Crystals of space group C2/m that contain oxygen: bulk modulus and mean nearest-neighbour distance

The table lists bulk modulus and mean nearest-neighbour distance for 14 crystals of space group C2/m that contain oxygen, calculated with SevenNet-0 in SevenNet 0.13.0.

\begin{tabular}{lrr}
\hline
crystal & bulk modulus (GPa) & mean nearest-neighbour distance (Å) \\
\hline
HfSi2GeO8 & 245.1 & 1.836 \\
TaNbRuO6 & 220.4 & 1.984 \\
Ti2SiGeO8 & 210.7 & 1.856 \\
HfTi2TaO8 & 202.7 & 2.009 \\
GeO2 & 164.0 & 1.915 \\
La2LuAlO6 & 155.1 & 2.057 \\
Mg5CuO6 & 153.7 & 2.069 \\
Mg5Cd2O7 & 143.0 & 2.108 \\
ScGaO3 & 138.0 & 1.907 \\
AlIn2Cu3O6 & 135.6 & 1.918 \\
FeNi5O6 & 130.8 & 2.105 \\
Zn2CdGeSn2O8 & 117.9 & 2.096 \\
Na2VFeO4 & 101.8 & 2.151 \\
MgZn2SnO4 & 88.2 & 2.137 \\
\hline
\end{tabular}

The data show a tendency for mean nearest-neighbour distance to decrease as bulk modulus increases: entries with a higher bulk modulus mostly have a smaller mean nearest-neighbour distance. Compared with ScGaO3, HfTi2TaO8 has a higher bulk modulus (202.7 GPa against 138.0 GPa) but a larger mean nearest-neighbour distance (2.009 Å against 1.907 Å), contrary to the tendency. The mean nearest-neighbour distance ranges from 1.836 Å for HfSi2GeO8 to 2.151 Å for Na2VFeO4.